### Computed net spin moment per atom and lattice parameter a of crystals of the Cu3Au type

Below are 7 crystals of the Cu3Au type. For each one, the table shows the net spin moment per atom and lattice parameter a that come out of our r2SCAN calculations in VASP.

\begin{tabular}{lrr}
\hline
crystal & net moment per atom (μB) & a (Å) \\
\hline
FeNi3 & 1.314 & 3.51 \\
AlCo3 & 1.135 & 3.58 \\
Fe3Si & 1.880 & 3.60 \\
MnCo3 & 2.258 & 3.61 \\
FePd3 & 1.115 & 3.86 \\
CrAl3 & 0.735 & 3.89 \\
TmAl3 & 0.377 & 4.20 \\
\hline
\end{tabular}

When the lattice parameter a goes up, the net spin moment per atom mostly goes down. Compare MnCo3 with FeNi3. With 3.61 Å against 3.51 Å, MnCo3 has the larger lattice parameter a, yet its net spin moment per atom of 2.258 μB comes out larger than the 1.314 μB we find for FeNi3. TmAl3 has the largest lattice parameter a in the table, 4.20 Å, and FeNi3 has the smallest, 3.51 Å. Group the 3 crystals that contain aluminium together, and their mean lattice parameter a comes to 3.89 Å. The rest come to 3.65 Å.